# Cadmium-doped crystals: calculated distance to the site's neighbours and density of states near the Fermi level

Here we give the distance to the site's neighbours and density of states near the Fermi level for 8 cadmium-doped crystals. These are calculated values, obtained with HSE06 in the unnamed plane-wave code.

| crystal | crystal structure | defect | mean distance to neighbours (Å) | DOS within 0.4 eV of the Fermi level (states/eV per atom) |
|---|---|---|---|---|
| Ti2In5 | P4/mbm | Cd-doped, cell of 28 atoms | 3.0538 | 0.513 |
| ScInPdPt | F-43m | Cd-doped, cell of 32 atoms | 2.8528 | 0.386 |
| In2Ag | I4/mcm | Cd-doped, cell of 24 atoms | 3.0154 | 0.346 |
| PtSi | Pnma | Cd-doped, cell of 32 atoms | 2.7488 | 0.187 |
| WN | WC type | Cd-doped, cell of 36 atoms | 2.3337 | 0.290 |
| Ti3In | P6_3/mmc | Cd-doped, cell of 24 atoms | 2.9344 | 0.739 |
| NbAlRu2 | Heusler | Cd-doped, cell of 32 atoms | 2.7259 | 0.167 |
| Ti2InN | P6_3/mmc | Cd-doped, cell of 32 atoms | 3.0184 | 0.398 |

At the two ends of the distance to the site's neighbours range stand Cd-doped Ti2In5, at the top with 3.0538 Å, and Cd-doped WN, at the bottom with 2.3337 Å. On the whole, the larger the distance to the site's neighbours, the higher the density of states near the Fermi level. Cd-doped Ti2InN goes against the trend when set beside Cd-doped Ti3In. Its distance to the site's neighbours is larger, 3.0184 Å against 2.9344 Å, while its density of states near the Fermi level is lower, 0.398 states/eV per atom against 0.739 states/eV per atom. If we split the table into crystals that contain indium and those that do not, the 5 in the first group have a mean distance to the site's neighbours of 2.9750 Å and the rest a mean of 2.6028 Å.